# Comparing band gap and lattice parameter a across crystals of space group R-3 that contain oxygen

For 7 crystals of space group R-3 that contain oxygen, we compute the band gap and lattice parameter a with PBEsol, using the unnamed code, and collect the results in the table below. Unlike the other columns, the mean atomic mass is not a calculated result but follows from the formula. The band gaps here come from PBEsol, which usually underestimates them relative to measurement.

| crystal | mean atomic mass (u) | band gap (eV) | a (Å) |
|---|---|---|---|
| TiZnO3 | 32.2 | 3.1 | 5.061 |
| ZnSnO3 | 46.4 | 1.4 | 5.307 |
| MnNiO3 | 32.3 | 0.8 | 4.835 |
| Sr2CrOsO6 | 51.3 | 0.2 | 5.481 |
| Al2O3 | 20.4 | 5.8 | 4.814 |
| BaTiB2O6 | 30.3 | 2.6 | 5.023 |
| TiGeO3 | 33.7 | 1.1 | 4.977 |

At 5.481 Å, the lattice parameter a of Sr2CrOsO6 is the largest lattice parameter a in the table. The smallest lattice parameter a belongs to Al2O3, with 4.814 Å. Crystals with a larger lattice parameter a tend to have a higher mean atomic mass as well. TiZnO3 does not follow this trend. Its lattice parameter a is larger than that of TiGeO3 (5.061 Å against 4.977 Å), but its mean atomic mass is lower (32.2 u against 33.7 u).